Computed volume per atom, density and maximum atomic spin moment for crystals that contain cadmium

Below are 6 crystals that contain cadmium. The columns give their volume per atom, density and maximum atomic spin moment. These values come from vdW-DF-cx calculations in SIESTA 5.4.2. Mean atomic mass is taken from the formula. It is not part of the computed results.

| crystal | volume per atom (Å³) | mean atomic mass (u) | density (g/cm³) | max. spin moment of an atom (μB) |
|---|---|---|---|---|
| CdCoF4 (Cmmm) | 13.6 | 41.22 | 5.048 | 2.7 |
| Sr3CdFe2O6 (C2/m) | 13.9 | 48.58 | 5.806 | 2.7 |
| BaSr2CdFe2O6 (Cm) | 14.5 | 52.72 | 6.021 | 2.8 |
| Ba2SrCdFe2O6 (C2/m) | 15.2 | 56.86 | 6.219 | 2.9 |
| MnCdS2 (Cm) | 23.2 | 57.87 | 4.136 | 4.4 |
| Ba3CdFe2O6 (C2/m) | 15.8 | 61.01 | 6.417 | 2.9 |

Crystals with a larger volume per atom mostly have a larger maximum atomic spin moment as well. This is a tendency, not a strict rule.